**Crystals that contain germanium and their mean nearest-neighbour distance, formation energy and effective hole mass**

Here are 7 crystals that contain germanium. The columns show mean nearest-neighbour distance, formation energy and effective hole mass. These are calculated values. The method is PBEsol, and the program is GPAW 26.7.0.

| crystal | mean nearest-neighbour distance (Å) | formation energy (eV/atom) | hole mass (mₑ) |
|---|---|---|---|
| GeSnO4 (P-42_1m) | 1.9295 | -1.7289 | 1.43 |
| SiGeO4 (P2_1/c) | 1.7940 | -2.2263 | 1.27 |
| Si5Ge (P2/m) | 2.3614 | 0.0107 | 0.20 |
| Mg2GeSnO6 (R3) | 1.9576 | -2.1613 | 2.00 |
| Hf2SiGeO8 (P2/m) | 1.8968 | -2.7545 | 1.71 |
| SiGe2S6 (C2) | 2.1875 | -0.3651 | 0.93 |
| CsGeI3 (R3m) | 3.0930 | -1.0360 | 0.05 |

A larger effective hole mass mostly goes with a lower formation energy. The link is not strict. Not every pair fits. GeSnO4 has the larger effective hole mass, 1.43 mₑ compared with 1.27 mₑ for SiGeO4. Its formation energy, -1.7289 eV/atom, is higher than the -2.2263 eV/atom of SiGeO4.